The following density, lattice parameter a and band gap of 10 crystals of space group R32 that contain oxygen come from calculations I ran in the unnamed code with PBE.

```
crystal     density (g/cm³)  a (Å)  band gap (eV)
NaBe2BO3F2              2.3   4.43            5.6
KBe2BO3F2               2.3   4.46            6.0
RbBe2BO3F2              2.8   4.47            5.9
CsBe2BO3F2              3.2   4.49            5.9
Ga3InO6                 6.5   5.19            1.9
GaInO3                  6.7   5.34            1.4
GaIn3O6                 6.8   5.45            1.1
ScBiO3                  7.0   5.75            2.2
LaSc2BiO6               6.6   5.78            1.9
BaLa2TiO6               5.1   6.21            2.3
```

Taking only the 4 crystals that contain boron, the mean density is 2.6 g/cm³, compared with 6.5 g/cm³ for all other entries. Where the density is higher, the band gap tends to be smaller. The tendency does not hold for ScBiO3 and GaInO3. Although ScBiO3 has the higher density, 7.0 g/cm³ compared with 6.7 g/cm³, its band gap of 2.2 eV is larger than the 1.4 eV of GaInO3. Because PBE usually gives slightly larger volumes than measured, the densities here are likely slightly too low.